Calculated density of states near the Fermi level, Fermi velocity and density for crystals of three elements

Below are density of states near the Fermi level, Fermi velocity and density for 6 crystals of three elements. The values come from r2SCAN calculations run in VASP.

\begin{tabular}{lrrrr}
\hline
crystal & structure & DOS within 0.2 eV of the Fermi level (states/eV per atom) & mean Fermi velocity (×10⁵ m/s) & density (g/cm³) \\
\hline
NbPtRu2 & Heusler & 1.304 & 3.206 & 13.41 \\
NbWC2 & Pmm2 & 0.594 & 3.758 & 11.35 \\
AgSbSe2 & P4/mmm & 0.269 & 4.011 & 6.84 \\
MgScAg2 & Heusler & 0.634 & 5.564 & 6.26 \\
Sc2ZnGa & P4/mmm & 0.606 & 3.870 & 5.04 \\
CaSiGe & R3m & 0.188 & 4.088 & 3.37 \\
\hline
\end{tabular}

The density ranges from 3.37 g/cm³ for CaSiGe to 13.41 g/cm³ for NbPtRu2. The table shows a tendency: a higher density goes mostly with a lower Fermi velocity. Against the trend, AgSbSe2 has a higher density than Sc2ZnGa, 6.84 g/cm³ against 5.04 g/cm³, and a Fermi velocity that is higher, 4.011 ×10⁵ m/s against 3.870 ×10⁵ m/s.